Using the unnamed code, the electron–phonon coupling constant, volume per atom and Drude plasma energy of 10 crystals of space group P4/mmm were calculated with r2SCAN. The results are set out in the table below.

```
crystal   electron–phonon coupling λ  volume per atom (Å³)  Drude plasma energy (eV)
AlGaCo2                         0.08                11.369                       3.9
CuW                             0.73                13.725                       7.2
ZrNbC2                          0.81                12.085                       6.0
NbAl3Ni2                        0.28                13.331                       4.9
NiCu2Pt                         0.23                12.237                       6.1
TaCo2Cu                         0.07                12.045                       2.9
CaCuO2                          0.11                11.623                       4.4
Al3Rh2Ru                        0.15                13.206                       5.0
NbNi2Rh                         0.07                12.907                       2.9
Y3Zn2Au                         0.49                22.742                       3.8
```

The Drude plasma energy of ZrNbC2 (6.0 eV) is close to that of NiCu2Pt (6.1 eV). Their electron–phonon coupling constant, however, differs clearly: 0.81 against 0.23. By and large, Drude plasma energy and electron–phonon coupling constant rise together in this table, with a higher Drude plasma energy usually meaning a larger electron–phonon coupling constant. The tendency has exceptions. One is Al3Rh2Ru, which has a higher Drude plasma energy than Y3Zn2Au (5.0 eV against 3.8 eV) but an electron–phonon coupling constant of 0.15, smaller than the 0.49 of Y3Zn2Au.